This table covers 13 hafnium vacancies. For each it gives outward shift of the neighbours and defect formation energy, as calculated with SevenNet-l3i5 using SevenNet 0.13.0.

```
crystal     crystal structure                                      defect  mean outward shift of neighbours (Å)  defect formation energy (eV)
ZrHf3O8                    P1  Hf vacancy (site 1 of 3), cell of 23 atoms                                 0.265                        15.990
Hf3TiN4                 Pm-3m                Hf vacancy, cell of 31 atoms                                 0.075                         2.697
ZrHfO4                     Pc                Hf vacancy, cell of 23 atoms                                 0.281                        15.872
HfTiO4                 Pmc2_1                Hf vacancy, cell of 23 atoms                                -0.270                        14.781
ZrHfSe4                     –         Hf vacancy, sheet, cell of 35 atoms                                 0.070                         6.699
Hf3Ti3N4O6                 Cm  Hf vacancy (site 1 of 3), cell of 47 atoms                                 0.148                        10.536
HfSiC2                   P3m1  Hf vacancy (site 3 of 3), cell of 35 atoms                                 0.162                         7.149
Hf3SnO8                  Immm  Hf vacancy (site 2 of 2), cell of 23 atoms                                 0.315                        16.059
HfB2                   P6/mmm                Hf vacancy, cell of 23 atoms                                -0.002                         1.106
Hf3TiC4                  R-3m  Hf vacancy (site 1 of 2), cell of 31 atoms                                 0.078                         8.292
HfTiC2                   R-3m                Hf vacancy, cell of 27 atoms                                 0.098                         7.468
HfGeO4                   Cmmm                Hf vacancy, cell of 47 atoms                                 0.141                        15.178
HfBrN                       –         Hf vacancy, sheet, cell of 23 atoms                                 0.217                         9.902
```

The Hf vacancy in Hf3SnO8 has the highest defect formation energy in the table, 16.059 eV. The Hf vacancy in HfB2 has the lowest defect formation energy, 1.106 eV. Most pairs of crystals follow one pattern. The one with the larger outward shift of the neighbours also has the higher defect formation energy. Not every pair fits. For the Hf vacancy in HfSiC2 the outward shift of the neighbours is 0.162 Å, for the Hf vacancy in HfTiO4 it is -0.270 Å, so the Hf vacancy in HfSiC2 has the larger outward shift of the neighbours. Its defect formation energy, 7.149 eV, is still lower than that of the Hf vacancy in HfTiO4, 14.781 eV. Of these crystals, 6 contain oxygen. Their mean defect formation energy is 14.736 eV, against 6.188 eV for the others.